Computed formation energy, density and mean nearest-neighbour distance of crystals of four elements

For 9 crystals of four elements, the table gives the formation energy, density and mean nearest-neighbour distance. These values come from calculations with r2SCAN+rVV10, carried out in VASP 6.6.1. The mean atomic mass in the table is taken from the formula rather than from the calculations.

```
crystal	formation energy (eV/atom)	density (g/cm³)	mean atomic mass (u)	mean nearest-neighbour distance (Å)
Ge4Sn4SeS7 (P1)	-0.43	4.8	66.8	2.485
WMoTe3Se (P3m1)	-0.30	8.4	123.6	2.665
Ge2SnSb2Te6 (R3m)	-0.11	6.3	115.7	2.940
Ta2Mo2Te7Se (Pm)	-0.39	8.2	127.2	2.724
Cr2SBr2O (Pmm2)	-1.34	4.3	52.0	2.284
MgCdPb2O4 (P4mm)	-1.53	8.0	76.9	2.178
Ti2VMoSi8 (C222)	-0.50	4.8	38.9	2.490
Zr2HfSnSe8 (C2/m)	-1.26	5.9	92.6	2.674
Sc2Ge3Te4Se2 (R3m)	-0.67	5.5	88.7	2.758
```

The density spans from 4.3 g/cm³ for Cr2SBr2O up to 8.4 g/cm³ for WMoTe3Se. If we compare the density with the mean atomic mass, we find that the two rise together for the most part.

MgCdPb2O4 does not fit this tendency: its density is higher than that of Zr2HfSnSe8 (8.0 g/cm³ against 5.9 g/cm³), yet its mean atomic mass is lower (76.9 u against 92.6 u). Density is the mean atomic mass over the volume per atom. The atoms of Zr2HfSnSe8 are heavier than those of MgCdPb2O4, but the volume per atom is larger by more, 25.949 Å³ against 15.938 Å³, and so Zr2HfSnSe8 ends up less dense. If we separate out the 4 crystals that contain tellurium, their mean density is 7.1 g/cm³, against 5.6 g/cm³ for the rest.